Listed are 7 crystals of space group P6/mmm. For each, density, lattice parameter c and volume per atom were calculated with revPBE, using Quantum ESPRESSO 7.5.

| crystal | density (g/cm³) | c (Å) | volume per atom (Å³) |
|---|---|---|---|
| NbB2 | 6.792 | 3.340 | 9.334 |
| NbC2 | 7.059 | 3.114 | 9.169 |
| TlBi2 | 10.323 | 3.465 | 33.369 |
| TlPb2 | 10.381 | 3.464 | 32.993 |
| NbGa2 | 7.695 | 2.810 | 16.713 |
| In2Tl | 8.008 | 3.434 | 29.997 |
| NbAl2 | 4.929 | 2.832 | 16.494 |

The largest value of lattice parameter c belongs to TlBi2 (3.465 Å), the smallest to NbGa2 (2.810 Å). A larger lattice parameter c mostly goes with a higher density. One exception: lattice parameter c is 3.340 Å for NbB2 and 2.810 Å for NbGa2, while density is 6.792 g/cm³ for NbB2 and 7.695 g/cm³ for NbGa2, so the density of NbB2 is lower despite its larger lattice parameter c.